We calculated band gap and electron affinity for 9 sheets that contain tellurium with r2SCAN+rVV10 in VASP, and the results are collected in the table below. Before these calculations, the structures were relaxed with a different method, rev-vdW-DF2.

| crystal | form | band gap (eV) | electron affinity (eV) |
|---|---|---|---|
| WTe2 | 4 layers | 1.010 | 3.8 |
| Mo2Te3Se | 2 layers | 0.951 | 3.8 |
| MoTe2 | 4 layers | 0.881 | 4.0 |
| Sn2BiSb3Te8 | 2 layers | 0.501 | 4.3 |
| PbSb2Te4 | 2 layers | 0.517 | 4.3 |
| PbBi2Te4 | 2 layers | 0.802 | 4.4 |
| Sb4Te5Se | 2 layers | 0.468 | 4.4 |
| CrSiTe3 | 2 layers | 0.687 | 4.5 |
| FePTe3 | single layer | 0.364 | 4.8 |

The largest band gap in the table belongs to WTe2, at 1.010 eV, and the smallest to FePTe3, at 0.364 eV. Sorting by band gap mostly sorts by electron affinity in reverse: crystals with a larger band gap generally show a smaller electron affinity.

PbBi2Te4 goes against this: its band gap is larger than that of Sn2BiSb3Te8 (0.802 eV against 0.501 eV), yet its electron affinity is larger (4.4 eV against 4.3 eV). If we split the table, the 3 crystals that contain antimony come to 0.495 eV on average for band gap, and the remaining ones to 0.782 eV.